## Computed linear thermal expansion coefficient at 300 K, elastic constant C44, density of states near the Fermi level and elastic constant C12 for crystals of three elements

I've put the linear thermal expansion coefficient at 300 K, elastic constant C44, density of states near the Fermi level and elastic constant C12 of 8 crystals of three elements into the table below. The figures come from r2SCAN calculations run in VASP.

\begin{tabular}{lrrrr}
\hline
crystal & linear thermal expansion at 300 K (×10⁻⁶/K) & C44 (GPa) & DOS within 0.2 eV of the Fermi level (states/eV per atom) & C12 (GPa) \\
\hline
ScInTe2 (R-3m) & 24.06 & 29 & 0.2 & 17.65 \\
Co3PdSi4 (R3) & 10.10 & 87 & 0.4 & 154.93 \\
CoPtSi (half-Heusler) & 7.16 & 64 & 0.4 & 139.82 \\
AlGaCo2 (Heusler) & 9.63 & 148 & 0.5 & 156.29 \\
CoPtO2 (R-3m) & 5.27 & 85 & 0.1 & 167.18 \\
InNiSb (half-Heusler) & 14.61 & 33 & 0.3 & 65.44 \\
Cu3PSe4 (P-43m) & 11.62 & 37 & 0.3 & 60.55 \\
CoPdO2 (R-3m) & 5.82 & 62 & 0.1 & 138.48 \\
\hline
\end{tabular}

- The linear thermal expansion coefficient at 300 K is largest for ScInTe2, at 24.06 ×10⁻⁶/K, and smallest for CoPtO2, at 5.27 ×10⁻⁶/K.
- There is a general tendency for the elastic constant C12 to be lower where the linear thermal expansion coefficient at 300 K is larger.
- Co3PdSi4 has a larger linear thermal expansion coefficient at 300 K than CoPdO2 (10.10 ×10⁻⁶/K against 5.82 ×10⁻⁶/K), but its elastic constant C12, 154.93 GPa, is higher than that of CoPdO2, 138.48 GPa.
- The mean linear thermal expansion coefficient at 300 K is 7.60 ×10⁻⁶/K for the 5 crystals that contain cobalt and 16.76 ×10⁻⁶/K for all the others.